Computed net spin moments per atom for crystals that contain gadolinium

The net spin moments per atom given here for 15 crystals that contain gadolinium are results of PBEsol calculations run in FLEUR. The mean atomic mass is fixed by the formula of each crystal.

| crystal | structure | mean atomic mass (u) | net moment per atom (μB) |
|---|---|---|---|
| GdIn | CsCl type | 136.03 | 3.577 |
| GdLuO3 | P3m1 | 76.04 | 1.400 |
| LaGdO3 | P3m1 | 68.83 | 1.400 |
| GdSb | rock salt | 139.50 | 3.491 |
| Gd2AuSb4 | P-4m2 | 142.64 | 1.956 |
| GdZn2 | cubic Laves | 96.00 | 2.418 |
| Gd2SO2 | P-3m1 | 75.71 | 2.800 |
| GdAg | CsCl type | 132.56 | 3.594 |
| GdIr3 | R-3m | 183.48 | 1.726 |
| GdCo3Ni2 | P6/mmm | 75.24 | 1.947 |
| GdBi | rock salt | 183.12 | 3.493 |
| GdGaO3 | R3c | 54.99 | 1.400 |
| GdInO3 | P-3m1 | 64.01 | 1.400 |
| GdNbO4 | I4_1/a | 52.36 | 1.167 |
| Gd2SbO2 | I4/mmm | 93.65 | 2.791 |

- As a tendency, the net spin moment per atom increases with the mean atomic mass.
- GdIr3 has a higher mean atomic mass than Gd2SO2, 183.48 u against 75.71 u. Its net spin moment per atom is nevertheless smaller, 1.726 μB against 2.800 μB.
- With a mean atomic mass of 76.04 u, GdLuO3 is close to Gd2SO2 at 75.71 u. The net spin moment per atom of GdLuO3, 1.400 μB, differs clearly from the 2.800 μB of Gd2SO2.
- GdAg has the largest net spin moment per atom in the set, 3.594 μB, while GdNbO4 has the smallest net spin moment per atom, 1.167 μB.
- The mean net spin moment per atom is 1.765 μB for the 7 crystals that contain oxygen and 2.775 μB for the others.